Table of band gaps for crystals of 5 elements

The following data cover 8 crystals of 5 elements. Their band gaps were calculated with TPSS, using VASP. All crystal structures were relaxed beforehand with r2SCAN. Unlike the other values, the mean atomic mass is fixed by the formula and was not calculated.

<table>
<tr><th>crystal</th><th>structure</th><th>band gap (eV)</th><th>mean atomic mass (u)</th></tr>
<tr><td>Al2Ga2SbAs2P</td><td>Ama2</td><td>0.83</td><td>62.0</td></tr>
<tr><td>Al2Ga3InAs5P</td><td>Cm</td><td>0.83</td><td>65.3</td></tr>
<tr><td>BaCaZrHfO6</td><td>Pm</td><td>3.66</td><td>54.3</td></tr>
<tr><td>SrCaZrHfO6</td><td>F-43m</td><td>3.63</td><td>49.3</td></tr>
<tr><td>AlInCdTe2S2</td><td>C2</td><td>1.32</td><td>81.9</td></tr>
<tr><td>HfSiGePbO8</td><td>P-1</td><td>1.39</td><td>51.2</td></tr>
<tr><td>TiTaNbCN2</td><td>Pm</td><td>0.00</td><td>60.3</td></tr>
<tr><td>BaSr2Zr2SnO9</td><td>Cmmm</td><td>3.92</td><td>50.5</td></tr>
</table>

Crystals with a larger band gap tend to have a lower mean atomic mass. Compare AlInCdTe2S2 with TiTaNbCN2: the band gap is 1.32 eV for AlInCdTe2S2 and 0.00 eV for TiTaNbCN2, so larger for AlInCdTe2S2, whereas the mean atomic mass of AlInCdTe2S2, 81.9 u, is higher than that of TiTaNbCN2, 60.3 u. Of the crystals listed, BaSr2Zr2SnO9 has the largest band gap (3.92 eV) and TiTaNbCN2 the smallest band gap (0.00 eV). Taking the 3 crystals that contain zirconium separately gives a mean band gap of 3.74 eV, while the remaining crystals average 0.87 eV.

Calculations of this kind do not show whether all of these crystals can be made, and some of them exist only on paper.